### Crystals that contain lead: calculated formation energy, minimum direct gap and effective electron mass

Below are calculated values of the formation energy, minimum direct gap and effective electron mass for 11 crystals that contain lead. The method is PBEsol, and the program is Quantum ESPRESSO 7.5.

```
crystal              formation energy (eV/atom)  minimum direct gap (eV)  electron mass (mₑ)
BaHf2PbO6 (Pmm2)                        -3.0262                    3.700               0.917
Ge2PbTe2Se (P3m1)                       -0.2249                    0.456               0.177
CaLi2PbO4 (I-42m)                       -1.8705                    1.729               0.534
HfPbSO2 (P4/mmm)                        -2.0633                    1.395               0.168
MgPb2S3 (Immm)                          -0.8172                    1.236               0.236
CaPbF4 (R-3m)                           -3.1394                    4.859               0.575
Sn2Pb4Sb2O13 (Imm2)                     -1.4660                    1.724               0.284
Si5PbN8 (Pm)                            -0.7471                    1.661               0.547
BaPb3Se2S2 (R-3m)                       -0.9034                    0.768               0.191
HfSnPb2O6 (P4mm)                        -2.0160                    2.609               0.350
CdPbSe2 (P3m1)                          -0.3957                    1.500               0.338
```

Most crystals with a higher formation energy have a smaller minimum direct gap. The rule is not strict. Compare Sn2Pb4Sb2O13 with HfPbSO2. The formation energy is higher for Sn2Pb4Sb2O13 (-1.4660 eV/atom) than for HfPbSO2 (-2.0633 eV/atom). Still, the minimum direct gap of Sn2Pb4Sb2O13 is larger, at 1.724 eV against 1.395 eV.